**Calculated transverse speed of sound and formation energy of crystals that contain iron**

Calculations with PET-OMat-S in UPET yield the transverse speed of sound and formation energy of 20 crystals that contain iron, which the table collects. Only the mean atomic mass comes from the formula. It is not an outcome of the calculations.

```
crystal         structure  transverse speed of sound (km/s)  formation energy (eV/atom)  mean atomic mass (u)
FeCo3B4                Pm                              4.44                       -0.36                    34
FeCoP               P-62m                              3.75                       -0.53                    49
VMn3Fe4Co4Si4       P-43m                              3.70                       -0.43                    49
Mn2Fe2Co             C2/m                              3.07                        0.06                    56
Fe7Ni                Cmmm                              2.77                        0.00                    56
Mn2Fe5Co3          P4/mmm                              3.13                        0.01                    57
Fe3Co                Immm                              3.29                       -0.04                    57
MnFeNi2              Pmmm                              2.71                       -0.03                    57
MnFeNi2              Imm2                              3.29                       -0.01                    57
FeCo3          Cu3Au type                              2.95                        0.01                    58
Mn3Ga2Fe3            C2/m                              2.77                       -0.07                    59
Lu2Fe3Si5            Ibam                              3.64                       -0.68                    66
MnFe2Ni5Pd4          Pmm2                              2.79                       -0.09                    74
Fe2RuSn3             Imma                              2.47                       -0.02                    95
Fe3NiSb7As             Pm                              2.49                       -0.07                    96
HfInFeCo            F-43m                              2.83                       -0.18                   102
Fe2Co3Pt3            P4mm                              2.51                       -0.12                   109
TaFeRu2           Heusler                              2.66                       -0.16                   110
FePd6Pt              Cmcm                              2.11                       -0.07                   111
FePb2              rutile                              1.75                        0.37                   157
```

A higher transverse speed of sound is, for the most part, accompanied by a lower mean atomic mass. Lu2Fe3Si5 and Fe7Ni depart from this pattern. The transverse speed of sound is higher for Lu2Fe3Si5 (3.64 km/s) than for Fe7Ni (2.77 km/s), yet the mean atomic mass of Lu2Fe3Si5, at 66 u, is higher than the 56 u found for Fe7Ni. No crystal here exceeds FeCo3B4 in transverse speed of sound, and none falls below FePb2.